# Calculated density and volume per atom of elemental crystals

For 12 elemental crystals, I calculated the density and volume per atom with PBE+D4, using the unnamed plane-wave code. The values are collected below.

```
crystal	density (g/cm³)	volume per atom (Å³)
Ir (hcp)	22.48	14.20
Cu (I4/mmm)	9.22	11.45
Nb (fcc)	8.38	18.40
Sb (R-3m)	6.79	29.79
Ge (Cmcm)	6.52	18.51
Sn (diamond)	5.57	35.38
Ge (diamond)	5.22	23.09
Ti (P6/mmm)	4.71	16.86
Ti (fcc)	4.66	17.07
Ti (hcp)	4.65	17.11
Ba (bcc)	3.74	60.92
Si (fcc)	3.40	13.73
```

Within this table, knowing the density of a crystal tells one little about its volume per atom. Dividing the mean atomic mass (in u) by the volume per atom (in Å³) and multiplying by 1.6605 gives the density in g/cm³.